Listed below are the density and mean nearest-neighbour distance of 14 crystals of space group C2/m, as obtained from calculations at the PW91 level with VASP. The column for mean atomic mass is derived from the chemical formulae rather than from the calculations.

| crystal | density (g/cm³) | mean nearest-neighbour distance (Å) | mean atomic mass (u) |
|---|---|---|---|
| Hf4ZnAu | 13.366 | 2.9440 | 162.72 |
| TaAs2 | 9.933 | 2.6275 | 110.26 |
| In2Ag3Sn2 | 8.182 | 2.9448 | 112.95 |
| CdPb5Te6 | 7.744 | 3.1990 | 159.50 |
| Ti4ZnAu | 7.495 | 2.7941 | 75.64 |
| Pb2SO5 | 6.711 | 1.8054 | 65.81 |
| Te | 6.413 | 3.0937 | 127.60 |
| Se | 5.641 | 2.6816 | 78.97 |
| Sc2Al2InN5 | 5.136 | 2.1259 | 32.87 |
| SiGeSn2 | 4.887 | 2.5591 | 84.53 |
| RbAuBr3 | 4.787 | 2.6905 | 104.43 |
| NaAuBr3 | 4.772 | 2.5783 | 91.93 |
| Nb2O5 | 4.293 | 1.8846 | 37.97 |
| S | 2.847 | 2.3219 | 32.06 |

With a mean nearest-neighbour distance of 3.1990 Å, CdPb5Te6 stands at the top of the set. Pb2SO5 stands at the bottom, with 1.8054 Å. A positive relation between mean atomic mass and mean nearest-neighbour distance is apparent. Crystals whose mean atomic mass is higher generally have a larger mean nearest-neighbour distance, though not in every case. TaAs2 and Ti4ZnAu go against this tendency. TaAs2 has the higher mean atomic mass of the two (110.26 u against 75.64 u). Yet its mean nearest-neighbour distance is smaller: 2.6275 Å against 2.7941 Å.